Below are substitution energy, change in volume per atom and distance to the site's neighbours for 10 point defects in crystals that contain silicon. All numbers come from our own SevenNet-l3i5 calculations in SevenNet 0.13.0.

| crystal | crystal structure | defect | substitution energy (eV) | change in volume (%) | mean distance to neighbours (Å) |
|---|---|---|---|---|---|
| ScCuSi | P-62m | Ta-doped, cell of 27 atoms | 0.84 | −1.51 | 2.963 |
| Hf2TiMoSi4 | Pm | Al-doped, cell of 32 atoms | 0.83 | 0.80 | 2.674 |
| PdPt3Si2Ge2 | Pm | Al-doped, cell of 32 atoms | −0.69 | 0.11 | 2.676 |
| TiSi | Cmmm | Nb-doped, cell of 32 atoms | 0.55 | 0.98 | 2.811 |
| SiGe3O8 | R-3 | Sb-doped, cell of 24 atoms | 0.78 | 3.33 | 2.038 |
| CoNi3Si8 | Cmmm | Ag-doped, cell of 24 atoms | 3.18 | 5.83 | 2.597 |
| SiO2 | rutile | Pb-doped, cell of 48 atoms | 8.67 | 4.72 | 2.082 |
| TiSi2 | Fddd | As-doped, +2.4% biaxial strain in the (001) plane, cell of 36 atoms | −0.05 | 0.21 | 2.754 |
| Zr3SiGe2N8 | Imm2 | In-doped, cell of 28 atoms | 4.63 | 0.76 | 2.255 |
| Si4GeSnN8 | Pm | S-doped, cell of 28 atoms | 2.43 | 2.65 | 2.218 |

The table shows the change in volume per atom mostly running against the distance to the site's neighbours: larger distance to the site's neighbours, smaller change in volume per atom. Nb-doped TiSi and Al-doped PdPt3Si2Ge2 do not fit the tendency. With the larger distance to the site's neighbours (2.811 Å against 2.676 Å), Nb-doped TiSi still has the larger change in volume per atom (0.98 % against 0.11 %). Among these crystals, Ag-doped CoNi3Si8 shows the largest change in volume per atom (5.83 %), while Ta-doped ScCuSi shows the smallest (−1.51 %). The defects are neutral, and their energies refer to atoms exchanged with the pure elements.